# The Fermi velocity and density of states near the Fermi level of crystals of space group F-43m that contain gold

The table lists the Fermi velocity and density of states near the Fermi level of 7 crystals of space group F-43m that contain gold, calculated with r2SCAN in VASP. All crystal structures had first been relaxed with PBEsol, and the calculations start from these. The mean atomic mass is not a result of the calculations. It follows directly from the chemical formula.

```
crystal   mean atomic mass (u)  mean Fermi velocity (×10⁵ m/s)  DOS within 0.2 eV of the Fermi level (states/eV per atom)
YScGaAu                  100.1                           4.556                                                      0.541
LuScGaAu                 121.7                           4.962                                                      0.488
ZnNiCuAu                  96.1                           7.860                                                      0.423
ScZrGaAu                 100.7                           2.077                                                      1.293
ErScGaAu                 119.7                           2.232                                                      1.127
ZnNiAuRh                 106.0                           2.254                                                      0.818
ScHfGaAu                 122.5                           2.334                                                      1.165
```

Of the crystals in the table, ZnNiCuAu has the highest Fermi velocity (7.860 ×10⁵ m/s) and ScZrGaAu has the lowest Fermi velocity (2.077 ×10⁵ m/s). Crystals with a higher density of states near the Fermi level tend to have a lower Fermi velocity, though not without exception. An exception can be seen in ScHfGaAu and ErScGaAu. With a density of states near the Fermi level of 1.165 states/eV per atom against 1.127 states/eV per atom, ScHfGaAu has the higher density of states near the Fermi level, and still its Fermi velocity is higher: 2.334 ×10⁵ m/s against 2.232 ×10⁵ m/s for ErScGaAu.